**Sheets that contain arsenic, with calculated band gap and mean nearest-neighbour distance**

Each row holds one of 10 sheets that contain arsenic. The columns give the band gap and mean nearest-neighbour distance, calculated with PBEsol in VASP 6.6.1.

| crystal | band gap (eV) | mean nearest-neighbour distance (Å) |
|---|---|---|
| Fe2AsCl | 0.000 | 2.404 |
| NbAsTe4 | 0.000 | 2.718 |
| RhAsI | 0.000 | 2.530 |
| NbAsBr | 0.000 | 2.592 |
| NbAlAs2Cl2 | 0.150 | 2.418 |
| NbAlAs2I2 | 0.469 | 2.594 |
| Sb2As2TeSeS4 | 0.547 | 2.509 |
| SbAsSe3 | 0.584 | 2.719 |
| Bi2As2Te5Se | 0.597 | 2.804 |
| BiAsS3 | 1.331 | 2.439 |

The mean nearest-neighbour distance varies without a clear pattern when the crystals are compared by band gap.